## Films that contain oxygen: mean nearest-neighbour distance and surface energy

The mean nearest-neighbour distance and surface energy in the following table were computed in LAMMPS with rigid-ion Morse, for 11 films that contain oxygen.

| crystal | crystal structure | film | mean nearest-neighbour distance (Å) | surface energy (J/m²) |
|---|---|---|---|---|
| SrCa4O5(010) | C2/m | 5.1 Å | 2.3718 | 1.36 |
| CaO(110) | rock salt | 13.3 Å | 2.3622 | 1.47 |
| Gd2O3(0001) | P-3m1 | 11.9 Å | 2.3145 | 0.55 |
| Mg2ZnO3(001) | I4/mmm | 6.3 Å | 2.0999 | 1.10 |
| SnO2(100) | P4_2/mnm | 7.2 Å | 1.9899 | 2.19 |
| ZrTiO4(001) | C2/m | 14.5 Å | 1.9438 | 1.78 |
| ZnGeO3(11-20) | R3c | 5.0 Å | 1.8343 | 1.75 |
| GeSnO4(010) | P2_1/c | 7.0 Å | 1.8261 | 2.08 |
| MgSiO3(001) | Pnma | 7.2 Å | 1.7988 | 1.85 |
| GeO2(001) | rutile | 7.2 Å | 1.7820 | 2.65 |
| Al2O3(0001) | R-3c | 4.3 Å | 1.6910 | 2.81 |

As a rule, a higher surface energy goes with a smaller mean nearest-neighbour distance in this table, with some exceptions. Compare SrCa4O5(010) and Gd2O3(0001): the surface energy is higher for SrCa4O5(010) (1.36 J/m², against 0.55 J/m²), but the mean nearest-neighbour distance is larger (2.3718 Å, against 2.3145 Å). The lowest surface energy belongs to Gd2O3(0001), at 0.55 J/m². The highest belongs to Al2O3(0001), at 2.81 J/m².